Table of Young's modulus, bulk modulus and Poisson's ratio for crystals that contain nickel

We ran PET-OMat-S calculations in UPET 0.3.1 for 13 crystals that contain nickel, and the table gives their Young's modulus, bulk modulus and Poisson's ratio.

| crystal | Young's modulus (GPa) | bulk modulus (GPa) | Poisson's ratio |
|---|---|---|---|
| Ni2PtRuSi2Ge2 (P1) | 162 | 157.2 | 0.328 |
| NiPtSi2 (Pmn2_1) | 170 | 169.4 | 0.332 |
| NiRu3Si8 (Pm-3m) | 138 | 160.0 | 0.356 |
| CoNi2Cu2 (I4/mmm) | 185 | 176.9 | 0.326 |
| Fe2Ni2PdIr3 (Pmm2) | 267 | 170.8 | 0.239 |
| NiAu4 (Im-3m) | 76 | 111.3 | 0.386 |
| MnCo3Ni (R3m) | 238 | 138.7 | 0.214 |
| NiMoGe4 (R-3m) | 87 | 114.3 | 0.373 |
| VZnNi (Imm2) | 138 | 161.2 | 0.357 |
| FeNi2Pt (Pmmm) | 210 | 187.7 | 0.313 |
| Ni2BC (Amm2) | 163 | 214.1 | 0.373 |
| CoNi4Pt3Si8 (Pm) | 176 | 171.2 | 0.329 |
| Ni2CuSn (Pm-3m) | 70 | 142.1 | 0.418 |

Crystals with a higher Poisson's ratio mostly have a lower Young's modulus. Ni2BC and NiRu3Si8 go against this. The Poisson's ratio is 0.373 for Ni2BC and 0.356 for NiRu3Si8, while the Young's modulus is 163 GPa for Ni2BC and 138 GPa for NiRu3Si8, so Ni2BC has the higher Young's modulus despite its higher Poisson's ratio. The same happens for NiPtSi2 and Ni2PtRuSi2Ge2. Although NiPtSi2 has the higher Poisson's ratio of the two (0.332 for NiPtSi2, 0.328 for Ni2PtRuSi2Ge2), its Young's modulus is higher, with 170 GPa against 162 GPa for Ni2PtRuSi2Ge2. Of all entries, Ni2CuSn has the highest Poisson's ratio (0.418) and MnCo3Ni the lowest Poisson's ratio (0.214). For the 3 crystals that contain cobalt, the mean Poisson's ratio is 0.290. For all other crystals it is 0.347.